**Calculated mean nearest-neighbour distance, density of states near the Fermi level, density and formation energy of crystals of space group P4/mmm**

The table below gives calculated mean nearest-neighbour distance, density of states near the Fermi level, density and formation energy for 9 crystals of space group P4/mmm, obtained with PBEsol as implemented in VASP.

```
crystal    mean nearest-neighbour distance (Å)  DOS within 0.2 eV of the Fermi level (states/eV per atom)  density (g/cm³)  formation energy (eV/atom)
ScNbC2                                   2.233                                                        0.2             5.91                      -0.655
Ta3Si5                                   2.715                                                        0.8             9.55                       0.005
Al2Os6C                                  2.311                                                        1.0            16.58                       0.268
TiAl5AgMo                                2.734                                                        0.5             5.22                      -0.241
Ba2TaIrO6                                2.152                                                        0.3             9.30                      -2.450
Mn6ZnSnC2                                2.059                                                        0.8             8.07                      -0.082
Ba2NbRuO6                                2.148                                                        0.3             7.18                      -2.538
Ca2TiCrO6                                2.037                                                        0.3             4.22                      -2.842
Cs2AgBiI6                                3.181                                                        0.1             5.14                      -0.993
```

The highest formation energy in the table belongs to Al2Os6C (0.268 eV/atom), and the lowest to Ca2TiCrO6 (-2.842 eV/atom). As a rule, though not without exception, a higher density of states near the Fermi level is accompanied by a higher formation energy in this set. One counter-example is Ca2TiCrO6, whose density of states near the Fermi level of 0.3 states/eV per atom is higher than the 0.1 states/eV per atom of Cs2AgBiI6. Even so, its formation energy is lower, at -2.842 eV/atom compared with -0.993 eV/atom. Ba2TaIrO6 and ScNbC2 also run against the trend. At 0.3 states/eV per atom, the density of states near the Fermi level of Ba2TaIrO6 is higher than that of ScNbC2, which is 0.2 states/eV per atom. Even so, Ba2TaIrO6 has the lower formation energy: -2.450 eV/atom, compared with -0.655 eV/atom for ScNbC2. Splitting the table, the 3 crystals that contain oxygen average -2.610 eV/atom in formation energy, and the remainder -0.283 eV/atom. Calculations of this kind cannot tell whether every crystal listed here can be made. Some are known only as theoretical structures.